# Crystals that contain tellurium compared by minimum direct gaps

For 8 crystals that contain tellurium we tabulate the minimum direct gaps. These are computed results, obtained with HSE06 using VASP 6.6.1. The crystal structures had been relaxed beforehand with a different method, LDA. Unlike the other columns, the mean atomic mass is fixed by the formula and was not computed.

| crystal | mean atomic mass (u) | minimum direct gap (eV) |
|---|---|---|
| CeTeO (half-Heusler) | 94.6 | 1.7 |
| Cd3Te2Se (P3m1) | 111.9 | 1.3 |
| Mg3Te2Se (P3m1) | 67.8 | 2.9 |
| K2Zn3TeN2 (P6/mmm) | 53.7 | 1.8 |
| Na2Au2TeSe (P4mm) | 107.7 | 0.2 |
| MoTe3O12 (Im-3m) | 41.9 | 2.0 |
| PbTe (rock salt) | 167.4 | 1.0 |
| Cd5Hg3Te8 (Pm) | 136.5 | 0.9 |

As a general trend, a crystal with a larger minimum direct gap tends to have a lower mean atomic mass. One case running against this is PbTe, whose minimum direct gap (1.0 eV) exceeds that of Na2Au2TeSe (0.2 eV) while its mean atomic mass (167.4 u) is higher than that of Na2Au2TeSe (107.7 u). The largest minimum direct gap in the table belongs to Mg3Te2Se, at 2.9 eV, and the smallest to Na2Au2TeSe, at 0.2 eV.